# Results for formation energy and volume per atom of crystals that contain aluminium

Calculated values of the formation energy and volume per atom are given below for 16 crystals that contain aluminium. They were obtained with PBE, using GPAW. The mean atomic mass is included for comparison. It is obtained from the formula rather than from the calculations.

```
crystal,structure,formation energy (eV/atom),volume per atom (Å³),mean atomic mass (u)
TiAlO3,R3c,-2.78,9.8,24.57
AlFe2B2,Cmmm,-0.39,9.2,32.06
Al3Co,P4_2/mnm,-0.39,15.4,34.97
Al3As2P,Cmc2_1,-0.53,22.6,43.63
Al2BAs3,P3m1,-0.13,20.4,48.26
AlCdNi6C2,P4/mmm,-0.14,11.1,51.56
Al2NiRu,P4/mmm,-0.68,12.9,53.43
Al2CuAg,P-6m2,-0.08,15.4,56.34
Al2SbAs,Pmm2,-0.30,26.7,62.66
ScVAl2Sb2,F222,-0.17,19.3,65.56
TaAl2Ni,Heusler,-0.05,14.8,73.40
AlSbAs2,P3m1,0.00,27.3,74.65
AlIn2As3,P3m1,-0.31,27.4,80.23
Ba2AlAsSe6,P4/mmm,-0.89,27.1,85.04
Sc4AlInOs2,Pmmm,-0.50,18.8,87.76
AlCoPt,P3m1,-0.30,13.6,93.67
```

Of all entries, the formation energy of AlSbAs2 is the highest, with 0.00 eV/atom. The formation energy of TiAlO3 is the lowest, with −2.78 eV/atom. No clear relation between the formation energy and the mean atomic mass can be discerned in this table. It should be kept in mind that these calculations say nothing about whether all of the crystals can be made. Some of them exist only on paper.